**Table of density of states near the Fermi level and formation energy for crystals of space group P4/mmm that contain sulfur**

Here are density of states near the Fermi level and formation energy for 16 crystals of space group P4/mmm that contain sulfur. The calculations used PBE and were carried out in VASP.

<table>
<tr><th>crystal</th><th>DOS within 0.2 eV of the Fermi level (states/eV per atom)</th><th>formation energy (eV/atom)</th></tr>
<tr><td>ScCo2CuS4</td><td>0.729</td><td>-0.429</td></tr>
<tr><td>NaSmS2</td><td>1.649</td><td>-1.571</td></tr>
<tr><td>BaRuSO2</td><td>0.625</td><td>-1.204</td></tr>
<tr><td>HgPb3Te2S2</td><td>0.330</td><td>-0.294</td></tr>
<tr><td>Na4Cd2CS2</td><td>0.401</td><td>-0.068</td></tr>
<tr><td>WMoS6</td><td>0.660</td><td>0.001</td></tr>
<tr><td>Rb4Cd2CS2</td><td>0.674</td><td>0.075</td></tr>
<tr><td>Li4Cd2CS2</td><td>0.292</td><td>-0.270</td></tr>
<tr><td>NaInS</td><td>0.329</td><td>-0.484</td></tr>
<tr><td>MgSnS2</td><td>0.063</td><td>-0.796</td></tr>
<tr><td>CaRuSO2</td><td>0.558</td><td>-1.299</td></tr>
<tr><td>SrRuSO2</td><td>0.683</td><td>-1.290</td></tr>
<tr><td>Mg4As2S</td><td>0.411</td><td>-0.551</td></tr>
<tr><td>VZnSO2</td><td>0.307</td><td>-1.344</td></tr>
<tr><td>Zn4Bi2S</td><td>0.391</td><td>0.213</td></tr>
<tr><td>Ba2VAlS6</td><td>0.524</td><td>-1.234</td></tr>
</table>

The formation energies and the densities of states near the Fermi level in this table are not clearly related. The series CaRuSO2 0.558 states/eV per atom, SrRuSO2 0.683 states/eV per atom, BaRuSO2 0.625 states/eV per atom replaces one element by the next one down its group. The density of states near the Fermi level does not follow a single direction. Whether all of these crystals can be made is not shown by these calculations. Some have never been made.